**Table of effective electron mass and effective hole mass for crystals that contain magnesium**

The following entries cover 9 crystals that contain magnesium. Their effective electron mass and effective hole mass are calculated values, obtained with LDA (VWN) in FLEUR. All structures used here had first been relaxed with PBE. The mean atomic mass requires no calculation beyond the formula itself. Calculations of this kind do not show whether all of these crystals can be made, and some exist only on paper.

```
crystal,electron mass (mₑ),mean atomic mass (u),hole mass (mₑ)
SrMgTeSe (R3m),0.152,79.6,0.387
MgTe (zinc blende),0.157,76.0,0.390
SrMgBr4 (R-3m),0.283,71.9,1.132
CaMgTeSe (R3m),0.165,67.7,0.362
MgZnSe2 (P3m1),0.113,61.9,0.307
MgCd2WO6 (I4/m),0.316,52.9,3.360
Mg3PbF8 (Pm-3m),0.770,36.0,2.113
MgZn3O4 (Amm2),0.213,35.6,0.601
MgZnO2 (R-3m),0.267,30.4,1.093
```

The effective hole mass is largest for MgCd2WO6 and smallest for MgZnSe2, the two values being 3.360 mₑ and 0.307 mₑ. On the whole, the effective hole mass is larger where the effective electron mass is larger.

Compared with SrMgTeSe, CaMgTeSe has the larger effective electron mass (0.165 mₑ against 0.152 mₑ) and yet the smaller effective hole mass (0.362 mₑ against 0.387 mₑ). The 3 crystals that contain selenium have a mean effective hole mass of 0.352 mₑ, against 1.448 mₑ for the others.